### Crystals of space group Pm and their volume per atom, density of states near the Fermi level, formation energy and density

The following table gives volume per atom, density of states near the Fermi level, formation energy and density for 12 crystals of space group Pm. Each value is a calculated one. The method is PBE, and the program is VASP.

| crystal | volume per atom (Å³) | DOS within 0.2 eV of the Fermi level (states/eV per atom) | formation energy (eV/atom) | density (g/cm³) |
|---|---|---|---|---|
| TiPt3Si3Ge | 15.97 | 0.56 | -0.5771 | 10.3 |
| Al4NiPtIr2 | 13.99 | 0.39 | -0.7934 | 11.1 |
| Ti4Ge3C | 17.14 | 0.55 | -0.2361 | 5.1 |
| NiAu2PtSi4 | 16.54 | 0.29 | -0.2378 | 9.5 |
| In2CuAg3Sn2 | 21.53 | 0.39 | 0.0355 | 8.2 |
| Pd3IrSi4 | 14.90 | 0.23 | -0.5935 | 8.7 |
| NiAgPt2Si4 | 15.13 | 0.37 | -0.3649 | 9.2 |
| CoRu3Si4 | 13.22 | 0.62 | -0.5359 | 7.4 |
| HfCo2Si4Ge | 14.85 | 0.45 | -0.2845 | 6.7 |
| TiNiIr2Si4 | 14.22 | 0.56 | -0.4077 | 8.8 |
| InCu2Ag | 16.07 | 0.33 | 0.0354 | 9.0 |
| PdPtIr2Si4 | 14.81 | 0.15 | -0.6945 | 11.2 |

The formation energy tends to follow the volume per atom. When the volume per atom is larger, the formation energy is mostly higher. An exception is TiPt3Si3Ge. Its volume per atom of 15.97 Å³ is larger than the 14.85 Å³ of HfCo2Si4Ge. Its formation energy of -0.5771 eV/atom is lower than the -0.2845 eV/atom of HfCo2Si4Ge. The lowest formation energy belongs to Al4NiPtIr2 (-0.7934 eV/atom). The highest belongs to In2CuAg3Sn2 (0.0355 eV/atom).